The table lists 6 sheets that contain lead together with their band gap, in-plane Young's modulus and mean nearest-neighbour distance, calculated with PBE in CP2K.

| crystal | band gap (eV) | in-plane Young's modulus (N/m) | mean nearest-neighbour distance (Å) |
|---|---|---|---|
| PbSb2Te2Se2 | 0.23 | 74 | 2.988 |
| SnPbSeS | 1.23 | 48 | 2.705 |
| PbCl2 | 3.04 | 16 | 2.956 |
| PbSe | 1.25 | 49 | 2.840 |
| PbS | 2.07 | 19 | 2.706 |
| PbIBr | 2.70 | 14 | 3.154 |

The largest band gap in the table belongs to PbCl2, with 3.04 eV, and the smallest to PbSb2Te2Se2, with 0.23 eV. A larger band gap goes, as a rule, with a lower in-plane Young's modulus. A counterexample is provided by PbCl2 and PbIBr. The band gap is 3.04 eV for PbCl2 and 2.70 eV for PbIBr, so that of PbCl2 is larger. The in-plane Young's modulus is 16 N/m for PbCl2 and 14 N/m for PbIBr, so that of PbCl2 is higher. Of the crystals listed, 3 contain selenium. Their mean band gap is 0.90 eV, while that of the others is 2.60 eV.